The maximum zone-centre phonon frequency without LO shift and shear modulus of crystals of space group Imm2

Here are 11 crystals of space group Imm2, each with its maximum zone-centre phonon frequency without LO shift and shear modulus as calculated by MACE-MPA-0. The calculations were run in MACE 0.3.16.

```
crystal      max. phonon at Γ, no LO shift (cm⁻¹)  shear modulus (GPa)
CuAuSn2                                       190                 18.8
AlGa3InSb5                                    287                 23.8
Co3PdRuSi10                                   374                 27.9
Zn7SeS6                                       313                 30.4
La2Al2GaAs                                    345                 40.7
Ti3VSi4Ge4                                    270                 55.1
ScTaV2Re2                                     265                 60.3
AlB4AsP4                                      510                 62.2
HfTi2TaO8                                     728                 82.9
NbSi4C5                                       704                112.4
HfTa2V2C5                                     688                190.8
```

Of all the crystals in the table, HfTa2V2C5 has the highest shear modulus, at 190.8 GPa, and CuAuSn2 has the lowest, at 18.8 GPa. There is a general tendency in the table for a higher maximum zone-centre phonon frequency without LO shift to go along with a higher shear modulus. The tendency does not hold everywhere. Compared with ScTaV2Re2, Co3PdRuSi10 has a higher maximum zone-centre phonon frequency without LO shift (374 cm⁻¹ against 265 cm⁻¹) but a lower shear modulus (27.9 GPa against 60.3 GPa). Of the crystals in the table, 3 contain tantalum. Their mean shear modulus is 111.3 GPa, against 46.4 GPa for the others.